This table gives calculated mean nearest-neighbour distance, entropy at 298 K, linear thermal expansion coefficient at 300 K and Debye temperature of 7 crystals that contain gallium. The calculations were done with PET-OMAD-S in UPET 0.3.1.

\begin{tabular}{lrrrr}
\hline
crystal & mean nearest-neighbour distance (Å) & entropy at 298 K (J/(K·mol of atoms)) & linear thermal expansion at 300 K (×10⁻⁶/K) & elastic Debye temperature (K) \\
\hline
GaInN2 (I-42d) & 2.0072 & 20.2 & 4.2 & 462.6 \\
Ca3Ga3GeSn2H3 (R3) & 2.1163 & 30.2 & 19.2 & 297.1 \\
Ga2CoRu (P4/mmm) & 2.5163 & 30.4 & 11.4 & 424.7 \\
Ga3Ni2 (P-3m1) & 2.4136 & 32.8 & 15.0 & 389.8 \\
ScGa3 (Cu3Au type) & 2.8603 & 35.6 & 19.3 & 322.1 \\
GaPd (P2\_13) & 2.5398 & 36.5 & 14.3 & 306.7 \\
Ga2BiP (I-42d) & 2.4598 & 36.7 & 6.8 & 245.1 \\
\hline
\end{tabular}

Mean nearest-neighbour distance and entropy at 298 K mostly change together, with larger mean nearest-neighbour distances going along with higher entropies at 298 K. ScGa3 and Ga2BiP go against this. ScGa3 has the larger mean nearest-neighbour distance (2.8603 Å against 2.4598 Å), yet its entropy at 298 K, 35.6 J/(K·mol of atoms), is lower than that of Ga2BiP, 36.7 J/(K·mol of atoms). ScGa3 and GaInN2 mark the two ends of the range in mean nearest-neighbour distance, with 2.8603 Å and 2.0072 Å.